# Films that contain aluminium: surface energy and density of states near the Fermi level

For 8 films that contain aluminium, surface energy and density of states near the Fermi level were calculated with PBEsol, using Quantum ESPRESSO. The table gives the results.

| crystal | crystal structure | film | surface energy (J/m²) | DOS within 0.2 eV of the Fermi level (states/eV per atom) |
|---|---|---|---|---|
| AlNiCu2(110) | F-43m | 10.1 Å | 1.831 | 0.47 |
| TaAl(110) | P4/mmm | 7.9 Å | 2.272 | 0.61 |
| Al2Co(001) | I4/mmm | 4.1 Å | 1.694 | 1.30 |
| AlCo(110) | CsCl type | 10.0 Å | 2.428 | 0.58 |
| Zn2Al3(001) | Immm | 14.1 Å | 1.035 | 0.35 |
| AlIr(110) | CsCl type | 8.5 Å | 2.156 | 0.41 |
| Al2Cu(010) | Cmmm | 11.6 Å | 1.268 | 0.37 |
| Al3Ag(001) | C2/m | 4.8 Å | 0.908 | 0.37 |

1.30 states/eV per atom for Al2Co(001) is the highest density of states near the Fermi level listed. The lowest is 0.35 states/eV per atom, for Zn2Al3(001). Density of states near the Fermi level and surface energy tend to rise together. A higher density of states near the Fermi level usually comes with a higher surface energy. The tendency does not always hold. For Al2Co(001), the density of states near the Fermi level is higher than for AlCo(110) (1.30 states/eV per atom against 0.58 states/eV per atom), and still its surface energy is lower (1.694 J/m² against 2.428 J/m²).